The transverse speed of sound and mean nearest-neighbour distance shown in the table for 7 crystals that contain silicon are not measured but computed, using MACE-MPA-0 as implemented in MACE.

<table>
<tr><th>crystal</th><th>transverse speed of sound (km/s)</th><th>mean nearest-neighbour distance (Å)</th></tr>
<tr><td>TiPt2IrSi4 (Pm)</td><td>2.516</td><td>2.45</td></tr>
<tr><td>Zr2Pt2Si3Ge (Pmm2)</td><td>2.537</td><td>2.58</td></tr>
<tr><td>CoWSi2Ge2 (P4/mmm)</td><td>3.160</td><td>2.52</td></tr>
<tr><td>Si6GeSn (R3m)</td><td>3.387</td><td>2.42</td></tr>
<tr><td>ZrFe6SiGe5 (P-6m2)</td><td>3.402</td><td>2.48</td></tr>
<tr><td>Si2GeO6 (C2)</td><td>3.542</td><td>1.64</td></tr>
<tr><td>TiSiO4 (Pmn2_1)</td><td>5.887</td><td>1.84</td></tr>
</table>

- The mean nearest-neighbour distance ranges from 1.64 Å for Si2GeO6 up to 2.58 Å for Zr2Pt2Si3Ge, so these two crystals mark the smallest and the largest mean nearest-neighbour distance in the table.
- Crystals with a higher transverse speed of sound tend to have a smaller mean nearest-neighbour distance, although this is a tendency rather than a strict rule.
- CoWSi2Ge2 and TiPt2IrSi4 run against this tendency. CoWSi2Ge2 has the higher transverse speed of sound (3.160 km/s against 2.516 km/s), while its mean nearest-neighbour distance of 2.52 Å is larger than the 2.45 Å of TiPt2IrSi4.

These calculations cannot tell us whether each of the crystals can be made, and some of them have so far existed only on paper.